**Lattice parameter c and elastic constant C12 of crystals with the wurtzite structure**

For 9 crystals with the wurtzite structure, the lattice parameter c and elastic constant C12 given below were obtained from HSE06 calculations performed with VASP.

```
crystal  c (Å)  C12 (GPa)
ZnS      6.281         53
MgS      6.445         50
AlN      4.970        143
ZnO      5.236        121
GaP      6.338         55
CdSe     7.090         43
GaN      5.179        131
CdS      6.780         50
InP      6.830         46
```

Crystals with a higher elastic constant C12 tend to have a smaller lattice parameter c. An exception is GaP: its elastic constant C12 (55 GPa) is higher than that of ZnS (53 GPa), yet its lattice parameter c (6.338 Å) is larger than that of ZnS (6.281 Å). The elastic constant C12 is highest for AlN (143 GPa) and lowest for CdSe (43 GPa). For the 3 crystals that contain sulfur, the mean elastic constant C12 amounts to 51 GPa. The remaining crystals average 90 GPa.